For 7 crystals that contain germanium, the mean nearest-neighbour distance and density of states near the Fermi level listed here were obtained from calculations with SOGGA, carried out in VASP.

| crystal | structure | mean nearest-neighbour distance (Å) | DOS within 0.2 eV of the Fermi level (states/eV per atom) |
|---|---|---|---|
| ZrGe2 | Cmcm | 2.666 | 0.26 |
| SiGeC | Ima2 | 1.855 | 0.39 |
| TiPdGe | P-62m | 2.543 | 0.54 |
| CoCu2GeSe4 | I-42m | 2.334 | 0.56 |
| TiRuGe | P-62m | 2.510 | 0.64 |
| TiNiGe | P-62m | 2.443 | 0.66 |
| Mn3Ge | P6_3/mmc | 2.475 | 1.25 |

The mean nearest-neighbour distance ranges from 1.855 Å for SiGeC to 2.666 Å for ZrGe2. Comparison of the mean nearest-neighbour distance with the density of states near the Fermi level reveals no consistent tendency in either direction. The density of states near the Fermi level of TiNiGe is 0.66 states/eV per atom, that of Mn3Ge is 1.25 states/eV per atom, even though the two crystals hardly differ in mean nearest-neighbour distance (2.443 Å and 2.475 Å).